Films with (110) faces: density of states near the Fermi level and work function

GPAW 26.7.0 calculations with WC gave the density of states near the Fermi level and work function of the 12 films with (110) faces set out in the table. Before these calculations, all structures were relaxed with r2SCAN.

```
crystal,crystal structure,film,DOS within 0.2 eV of the Fermi level (states/eV per atom),work function (eV)
Ti2AlCu(110),Pmmm,4.6 Å,1.35,4.6
YAg(110),CsCl type,15.2 Å,0.82,3.4
TiFe(110),CsCl type,12.4 Å,0.72,4.5
MnRhSb(110),half-Heusler,8.5 Å,0.70,4.5
CaHg(110),CsCl type,15.8 Å,0.66,3.2
MoAs2(110),C2/m,9.1 Å,0.62,4.8
FeSi2(110),fluorite,3.8 Å,0.50,4.7
LiPd2Ge(110),Heusler,10.6 Å,0.44,4.2
ScAl2GaP4(110),P4/mmm,12.9 Å,0.35,4.6
LiCdPtSn(110),F-43m,9.2 Å,0.33,4.0
Ag5Au4(110),I4/mmm,12.2 Å,0.30,4.8
Li2GaAu(110),F-43m,8.7 Å,0.27,3.9
```

Work function and density of states near the Fermi level do not appear to be connected in any clear way across these crystals. Density of states near the Fermi level runs from 0.27 states/eV per atom for Li2GaAu(110) up to 1.35 states/eV per atom for Ti2AlCu(110). Averaged over the 3 crystals that contain lithium, the density of states near the Fermi level is 0.35 states/eV per atom. For the remainder the average is 0.67 states/eV per atom.